The following data cover 10 crystals of space group C2/m. For each, the table gives the transverse speed of sound and volume per atom, calculated with PET-OMat-S in UPET 0.3.1.

```
crystal     transverse speed of sound (km/s)  volume per atom (Å³)
Sr3Nb2S7                                 2.6                 24.05
CrW7                                     2.8                 15.68
ZrTiCo4Si4                               3.7                 13.21
ZrHf2CrC4                                3.9                 11.73
Fe7Ni                                    3.0                 11.49
Ta3NbC4                                  3.7                 11.28
TaNb4N5                                  3.3                 11.09
HfTi2N3                                  4.1                 10.38
ScAlGa6N8                                4.6                  9.87
WSi3O8                                   5.1                  9.03
```

Among these crystals the transverse speed of sound is highest for WSi3O8 and lowest for Sr3Nb2S7, with values of 5.1 km/s and 2.6 km/s. Broadly, the transverse speed of sound moves against the volume per atom: a larger volume per atom mostly goes with a lower transverse speed of sound.

ZrHf2CrC4 and TaNb4N5 show an exception. The volume per atom is larger for ZrHf2CrC4 (11.73 Å³, against 11.09 Å³ for TaNb4N5), yet the transverse speed of sound of ZrHf2CrC4 is higher: 3.9 km/s against 3.3 km/s. Another case that does not follow the tendency involves ZrTiCo4Si4 and Fe7Ni. With 13.21 Å³, the volume per atom of ZrTiCo4Si4 is larger than the 11.49 Å³ of Fe7Ni, while the transverse speed of sound of ZrTiCo4Si4 is higher, 3.7 km/s against 3.0 km/s. The 3 crystals that contain niobium have a mean transverse speed of sound of 3.2 km/s. For the others the mean is 3.9 km/s.